For 11 films with (010) faces, the table gives the band gap and ionisation energy obtained from PBE+D4 calculations in CP2K. The crystal structures had been relaxed with PBEsol before these calculations.

```
crystal          crystal structure    film  band gap (eV)  ionisation energy (eV)
LaSi(010)                     Pnma   4.0 Å            0.2                     2.5
BaGa2As2(010)               P2_1/c  19.7 Å            0.9                     3.5
AlGa3Sb4(010)                   Cm   4.3 Å            1.1                     4.9
Al2In3As4N(010)                R3m   6.0 Å            0.4                     5.0
Au2S3(010)                    Fdd2  10.6 Å            0.3                     5.2
CsCNO(010)                    Pnma   9.6 Å            4.4                     5.5
Al2InAs2P(010)                  Cm   4.1 Å            1.9                     5.5
Na2CuF4(010)                P2_1/c   4.6 Å            3.0                     5.9
KLaC2O6(010)                    Cm  10.4 Å            4.4                     6.2
Si2N2O(010)                 Cmc2_1   5.5 Å            2.6                     6.4
Cs2BrClO6(010)                  Cm   9.6 Å            4.2                     6.5
```

Among these crystals, Cs2BrClO6(010) has the highest ionisation energy, at 6.5 eV, while LaSi(010) has the lowest, at 2.5 eV. Where the ionisation energy is higher, the band gap is usually larger too. The tendency does not hold for Si2N2O(010) and CsCNO(010). Of the two, Si2N2O(010) has the higher ionisation energy (6.4 eV against 5.5 eV), while its band gap is smaller: 2.6 eV against 4.4 eV. On average, the ionisation energy is 6.2 eV for the 4 crystals that contain oxygen and 4.6 eV for the rest.